**Crystals of two elements: densities**

Computed with PBE (VASP): densities for 7 crystals of two elements. The mean atomic mass needs no calculation, just the formula.

```
crystal,density (g/cm³),mean atomic mass (u)
NbPd3 (I4/mmm),10.983,103.04
Fe2Ni (Cmmm),8.211,56.79
NiS (zinc blende),4.688,45.38
SnPb (P4/mmm),9.003,162.95
KSn2 (cubic Laves),4.695,92.17
ZnO (P4_2/mmc),5.413,40.69
Si3Ge (P2_1/m),3.082,39.22
```

The density ranges from 3.082 g/cm³ for Si3Ge to 10.983 g/cm³ for NbPd3. A higher density usually goes with a higher mean atomic mass. One exception is NbPd3. Its density is higher than that of SnPb (10.983 g/cm³ vs 9.003 g/cm³), but its mean atomic mass is lower (103.04 u vs 162.95 u). Density is mean atomic mass over volume per atom. The volume per atom is 30.1 Å³ for SnPb and 15.6 Å³ for NbPd3, and that difference is large enough to make SnPb less dense despite its heavier atoms. PBE tends to overestimate volumes slightly, so the densities here are likely slightly low.